We consider 6 crystals of space group I-4m2 that contain arsenic. Their lattice parameter a and formation energy were calculated with VASP 6.6.1 at the TPSS level and are listed below.

<table>
<tr><th>crystal</th><th>a (Å)</th><th>formation energy (eV/atom)</th></tr>
<tr><td>Ga3As2N5</td><td>3.31</td><td>0.27</td></tr>
<tr><td>AlGa2As2N</td><td>3.77</td><td>-0.19</td></tr>
<tr><td>AlGa2As2P</td><td>3.98</td><td>-0.41</td></tr>
<tr><td>AlGa2SbAs2</td><td>4.15</td><td>-0.29</td></tr>
<tr><td>In3SbAs2</td><td>4.48</td><td>-0.14</td></tr>
<tr><td>Bi2AsSeCl</td><td>4.57</td><td>-0.03</td></tr>
</table>

The lattice parameter a ranges from 3.31 Å for Ga3As2N5 to 4.57 Å for Bi2AsSeCl. The lattice parameter a does not follow the formation energy in any evident way here.

Some of these crystals exist only on paper, and calculations of this kind do not show whether all of them can be made.